### Computed minimum direct gaps of crystals of space group P4/nmm

For 14 crystals of space group P4/nmm, minimum direct gaps were calculated with HSE06@PBE in GPAW and are tabulated below. All crystal structures had been relaxed with PBE+D3(BJ) prior to these calculations. Mean atomic masses derive from the chemical formulas, not from the calculations.

| crystal | minimum direct gap (eV) | mean atomic mass (u) |
|---|---|---|
| SrCaF4 | 7.62 | 33.9 |
| CaSnF4 | 4.55 | 39.1 |
| CaHBr | 5.32 | 40.3 |
| SrHCl | 5.11 | 41.4 |
| CaPbF4 | 5.42 | 53.9 |
| BaSnF4 | 4.50 | 55.3 |
| SrPbF4 | 5.42 | 61.8 |
| CaBiS2F | 1.16 | 66.4 |
| ZnSe | 2.48 | 72.2 |
| BiClO | 4.11 | 86.8 |
| LaIO | 5.05 | 93.9 |
| BiBrO | 3.27 | 101.6 |
| LuIO | 4.51 | 106.0 |
| Bi2Se2O | 1.02 | 118.4 |

Minimum direct gap and mean atomic mass tend to move in opposite directions across the table. The trend does not hold for LuIO and CaBiS2F: with a larger minimum direct gap (4.51 eV against 1.16 eV), LuIO has a higher mean atomic mass (106.0 u against 66.4 u). The minimum direct gap is largest for SrCaF4, at 7.62 eV, and smallest for Bi2Se2O, at 1.02 eV.